Crystals of space group I-4m2: computed band gap and effective electron mass

We calculated the band gap and effective electron mass of 8 crystals of space group I-4m2. The method was PBEsol, and the program was SIESTA 5.4.2. The results are in the table. We did not relax the structures here. That had been done earlier with r2SCAN. No calculation was needed for the mean atomic mass. The formula fixed it.

```
crystal     band gap (eV)  mean atomic mass (u)  electron mass (mₑ)
Cd5TeSe2S2           0.51                 91.17               0.067
YScIn2N4             1.14                 52.44               0.180
Zn4CdO5              0.41                 45.39               0.093
LuNbSiGeO8           2.81                 41.38               2.351
CsAlF4               6.75                 39.31               0.538
Mg4CdO5              1.81                 28.96               0.331
B3AsP2               1.03                 28.22               0.327
KAlF4                6.52                 23.68               0.576
```

CsAlF4 had the largest band gap in the table, 6.75 eV. Zn4CdO5 had the smallest, 0.41 eV. Band gap and effective electron mass tended to rise together. A larger band gap usually came with a larger effective electron mass. CsAlF4 went against this. Its band gap was larger than that of LuNbSiGeO8 (6.75 eV against 2.81 eV). Yet its effective electron mass was smaller: 0.538 mₑ against 2.351 mₑ. The band gaps here came from PBEsol. Such gaps are usually smaller than measured ones.